Calculated density and volume per atom for crystals that contain ruthenium

The table lists the density and volume per atom of 8 crystals that contain ruthenium, calculated with SOGGA in VASP. The mean atomic mass is not a calculated result but follows from the formula.

```
crystal     structure  density (g/cm³)  volume per atom (Å³)  mean atomic mass (u)
Ba2LuRuO6       Fm-3m             7.75                  13.9                  64.7
TiRuGe          P-62m             8.41                  14.6                  73.9
AlGaRu2       Heusler             9.42                  13.2                  74.7
VRu3       Cu3Au type            11.17                  13.2                  88.5
Al3Ru3W2        P-6m2            11.00                  14.2                  94.0
V2Ir3Ru3         R-3m            15.27                  13.3                 122.7
PtRu           P4/nmm            17.56                  14.0                 148.1
Ir3Ru3W2        P-6m2            18.56                  14.0                 155.9
```

On the whole, the mean atomic mass rises with the density. For VRu3 and Al3Ru3W2 the order is different: VRu3 has the higher density (11.17 g/cm³ versus 11.00 g/cm³), while its mean atomic mass (88.5 u) is lower than that of Al3Ru3W2 (94.0 u). Mean atomic mass over volume per atom gives the density. In u and Å³, the factor 1.6605 converts the result to g/cm³. The density of Ir3Ru3W2 is the highest in the table, at 18.56 g/cm³, and that of Ba2LuRuO6 the lowest, at 7.75 g/cm³.